## Crystals that contain vanadium: maximum atomic spin moments

We look at 14 crystals that contain vanadium. Their maximum atomic spin moments were calculated with r2SCAN. The code was GPAW. The mean atomic mass is not a calculated result. It follows from the formula.

| crystal | mean atomic mass (u) | max. spin moment of an atom (μB) |
|---|---|---|
| NaVMnF6 (P4_2nm) | 26.98 | 4.513 |
| VSnO4 (Pnc2) | 38.94 | 1.014 |
| V2MnO4 (spinel) | 31.55 | 4.271 |
| NaVAgF6 (F-43m) | 32.87 | 1.008 |
| Ti3VO8 (C222) | 26.88 | 0.904 |
| MgVF5 (C2/c) | 24.32 | 1.833 |
| VCuI2F (P2/m) | 77.46 | 2.557 |
| VBO3 (R-3c) | 21.95 | 1.787 |
| VF3 (R-3c) | 26.98 | 1.844 |
| TiV3Mo8 (P-4m2) | 80.69 | 1.207 |
| RbV2SbO6 (I-42m) | 40.51 | 1.079 |
| V2AlB2 (Cmmm) | 30.10 | 0.966 |
| TiVO4 (Pmc2_1) | 27.13 | 1.005 |
| VZnF5 (C2/c) | 30.19 | 1.834 |

Sorting by maximum atomic spin moment gives no clear order in mean atomic mass. The two look unrelated in this set.